### Computed volume per atom, lattice parameter b and density for crystals of space group Pm

The table lists 8 crystals of space group Pm with their volume per atom, lattice parameter b and density. All values were calculated with MS2 in GPAW.

```json
[
  {"crystal": "GaInSbAs", "volume per atom (Å³)": 28.435, "b (Å)": 4.311, "density (g/cm³)": 5.6},
  {"crystal": "Cd5HgS6", "volume per atom (Å³)": 25.459, "b (Å)": 4.163, "density (g/cm³)": 5.2},
  {"crystal": "Zn3Cd2HgS6", "volume per atom (Å³)": 22.435, "b (Å)": 3.960, "density (g/cm³)": 5.0},
  {"crystal": "Zn5HgS6", "volume per atom (Å³)": 20.602, "b (Å)": 3.862, "density (g/cm³)": 4.8},
  {"crystal": "ZrNb2PdSi4", "volume per atom (Å³)": 15.982, "b (Å)": 3.669, "density (g/cm³)": 6.4},
  {"crystal": "Ni2Pt2Si3Ge", "volume per atom (Å³)": 13.709, "b (Å)": 3.508, "density (g/cm³)": 10.1},
  {"crystal": "Ni3IrSi2Ge2", "volume per atom (Å³)": 13.074, "b (Å)": 3.393, "density (g/cm³)": 9.0},
  {"crystal": "Si5Ge3C4", "volume per atom (Å³)": 13.403, "b (Å)": 2.967, "density (g/cm³)": 4.2}
]
```

Crystals with a larger volume per atom mostly have a larger lattice parameter b as well. Si5Ge3C4 and Ni3IrSi2Ge2 go against this. Si5Ge3C4 has a larger volume per atom (13.403 Å³ against 13.074 Å³), yet its lattice parameter b is smaller (2.967 Å against 3.393 Å).

The largest volume per atom belongs to GaInSbAs, at 28.435 Å³. The smallest belongs to Ni3IrSi2Ge2, at 13.074 Å³. The 4 crystals that contain silicon have a mean volume per atom of 14.042 Å³. The others have a mean of 24.233 Å³.